## Crystals of three elements: calculated band gaps

Using Quantum ESPRESSO, we computed the band gaps of 12 crystals of three elements at the PBE level. The results are listed in the table. The crystal structures used in these calculations had been relaxed beforehand with LDA. The mean atomic mass listed in the table is not a calculated quantity but follows directly from the chemical formula.

| crystal | mean atomic mass (u) | band gap (eV) |
|---|---|---|
| Ti2TaAg3 (P4/mmm) | 100.0 | 0.0 |
| Pd4Si3Ge (Pm) | 72.8 | 0.0 |
| Nb2AsP (Imm2) | 72.9 | 0.0 |
| Ge3Sn4C (P-43m) | 88.1 | 0.0 |
| LiBeAs (P4/nmm) | 30.3 | 1.0 |
| ZnGeN2 (Pna2_1) | 41.5 | 2.0 |
| ScGa2N3 (P3m1) | 37.7 | 2.2 |
| AlGa2N3 (P3m1) | 34.7 | 2.5 |
| TaNbO5 (Pmc2_1) | 50.6 | 2.8 |
| Al2GaN3 (P6_3mc) | 27.6 | 3.4 |
| LiNbO3 (R3c) | 29.6 | 3.5 |
| Si3GeO8 (P3m1) | 23.7 | 4.9 |

The 3 crystals that contain oxygen have a mean band gap of 3.7 eV, compared with 1.2 eV for the remaining crystals. In general, the band gap decreases as the mean atomic mass increases, so that a higher mean atomic mass mostly goes with a smaller band gap. This trend is not without exceptions. TaNbO5 has a higher mean atomic mass than LiBeAs (50.6 u against 30.3 u), yet its band gap is larger (2.8 eV against 1.0 eV).